### Calculated density, effective electron mass and formation energy for crystals of space group Pm

Below are calculated density, effective electron mass and formation energy for 13 crystals of space group Pm. Method: rev-vdW-DF2, program: VASP.

```json
[
  {"crystal": "Ge2Bi3SbTe8", "density (g/cm³)": 7.05, "electron mass (mₑ)": 0.1, "formation energy (eV/atom)": -0.168},
  {"crystal": "Sn8Te2Se3S3", "density (g/cm³)": 5.72, "electron mass (mₑ)": 0.2, "formation energy (eV/atom)": -0.447},
  {"crystal": "Sn2Pb2Se3S", "density (g/cm³)": 6.85, "electron mass (mₑ)": 0.2, "formation energy (eV/atom)": -0.528},
  {"crystal": "Sn4TeSeS2", "density (g/cm³)": 5.65, "electron mass (mₑ)": 0.2, "formation energy (eV/atom)": -0.463},
  {"crystal": "Ge5Sn3TeSe7", "density (g/cm³)": 5.68, "electron mass (mₑ)": 0.2, "formation energy (eV/atom)": -0.298},
  {"crystal": "Ge4Se3S", "density (g/cm³)": 5.06, "electron mass (mₑ)": 0.2, "formation energy (eV/atom)": -0.282},
  {"crystal": "Ge8Te3Se4S", "density (g/cm³)": 5.44, "electron mass (mₑ)": 0.2, "formation energy (eV/atom)": -0.181},
  {"crystal": "Mg2CdSn5Se8", "density (g/cm³)": 5.19, "electron mass (mₑ)": 0.3, "formation energy (eV/atom)": -0.597},
  {"crystal": "Ge3PbTe2SeS", "density (g/cm³)": 6.19, "electron mass (mₑ)": 0.3, "formation energy (eV/atom)": -0.237},
  {"crystal": "Be4IBr6Cl", "density (g/cm³)": 3.51, "electron mass (mₑ)": 0.5, "formation energy (eV/atom)": -1.239},
  {"crystal": "W3MoTe4S4", "density (g/cm³)": 8.19, "electron mass (mₑ)": 0.5, "formation energy (eV/atom)": -0.501},
  {"crystal": "Mo4Te7S", "density (g/cm³)": 7.40, "electron mass (mₑ)": 0.6, "formation energy (eV/atom)": -0.335},
  {"crystal": "Au2C2SN2O", "density (g/cm³)": 5.75, "electron mass (mₑ)": 0.9, "formation energy (eV/atom)": 0.096}
]
```

The formation energy runs from -1.239 eV/atom for Be4IBr6Cl up to 0.096 eV/atom for Au2C2SN2O. I don't see any clear relation between density and formation energy in this table.